# Crystals of space group I-42d that contain antimony, computed minimum direct gaps

The table below lists the minimum direct gaps of 6 crystals of space group I-42d that contain antimony, calculated with r2SCAN in VASP 6.6.1. The mean atomic mass is derived from the formula alone and does not come from the calculations.

| crystal | minimum direct gap (eV) | mean atomic mass (u) |
|---|---|---|
| InAlSb2 | 1.008 | 96.3 |
| Hf2InPt2Sb | 1.019 | 164.0 |
| BeSnSb2 | 0.501 | 92.8 |
| ZnSnSb2 | 0.162 | 106.9 |
| Ti2GaPt2Sb | 0.931 | 112.9 |
| Hf2AlPt2Sb | 1.154 | 149.3 |

On the whole, the mean atomic mass is higher where the minimum direct gap is larger, though the tendency is not strict. The tendency does not hold for InAlSb2 and ZnSnSb2. Although the minimum direct gap of InAlSb2 is larger (1.008 eV, compared with 0.162 eV), its mean atomic mass of 96.3 u is lower than the 106.9 u of ZnSnSb2. With values of 1.008 eV and 1.019 eV, InAlSb2 and Hf2InPt2Sb hardly differ in minimum direct gap. Their mean atomic mass, however, is 96.3 u and 164.0 u respectively. Averaged over the 3 crystals that contain platinum, the minimum direct gap is 1.035 eV. For the others the average is 0.557 eV. The largest minimum direct gap in the table belongs to Hf2AlPt2Sb, at 1.154 eV. The smallest belongs to ZnSnSb2, at 0.162 eV.